### Elastic constant C13, formation energy and volume per atom of crystals of space group P-3m1

The table lists the elastic constant C13, formation energy and volume per atom of 8 crystals of space group P-3m1. The values were calculated with r2SCAN+rVV10 in the unnamed code.

```
crystal   C13 (GPa)  formation energy (eV/atom)  volume per atom (Å³)
CaPb3I8           9                     -1.2869                  41.9
SnPb2I6           9                     -0.9371                  41.8
Sc4GeTe7         14                     -1.1562                  29.5
VCrTe4           26                     -0.3968                  25.9
NbSnS4           12                     -0.8926                  21.3
PtSnS4           18                     -0.5494                  21.0
Ga2CoS4          16                     -0.7674                  19.0
YSc2N3           93                     -2.1471                  12.4
```

The elastic constant C13 and the volume per atom tend to move in opposite directions. A higher elastic constant C13 usually goes with a smaller volume per atom. VCrTe4 goes against this tendency when set beside Ga2CoS4. Its elastic constant C13 is higher (26 GPa against 16 GPa). Its volume per atom is larger (25.9 Å³ against 19.0 Å³).